## A data brief on crystals that contain ruthenium: maximum atomic spin moments

The maximum atomic spin moments shown for the following 9 crystals that contain ruthenium were obtained by calculation, with LAK as the method and VASP as the code. The crystal structures had been relaxed with PBE before these calculations. The column for mean atomic mass needs no calculation, since the formula determines it.

| crystal | structure | mean atomic mass (u) | max. spin moment of an atom (μB) |
|---|---|---|---|
| Ag2Ru | antifluorite | 106 | 2.01 |
| Al2CoCuRu2 | Cmmm | 63 | 1.86 |
| TaIr2RuO8 | Cmm2 | 66 | 1.12 |
| Y2AlRuO6 | Fm-3m | 40 | 0.77 |
| NbRuO4 | Cmmm | 43 | 0.97 |
| CoRu | Cmme | 80 | 2.16 |
| Al2CoNiRu2 | Cmmm | 62 | 1.75 |
| AlNi6Ru | P4/mmm | 60 | 1.86 |
| CoRu11 | Pmm2 | 98 | 1.96 |

In most cases, a crystal whose mean atomic mass is higher also has a larger maximum atomic spin moment. One exception is TaIr2RuO8. Its mean atomic mass of 66 u is higher than the 60 u of AlNi6Ru, but its maximum atomic spin moment, 1.12 μB, is smaller than that of AlNi6Ru, 1.86 μB. The maximum atomic spin moment is largest for CoRu and smallest for Y2AlRuO6, with values of 2.16 μB and 0.77 μB. The mean maximum atomic spin moment is 0.95 μB among the 3 crystals that contain oxygen and 1.93 μB among those that do not.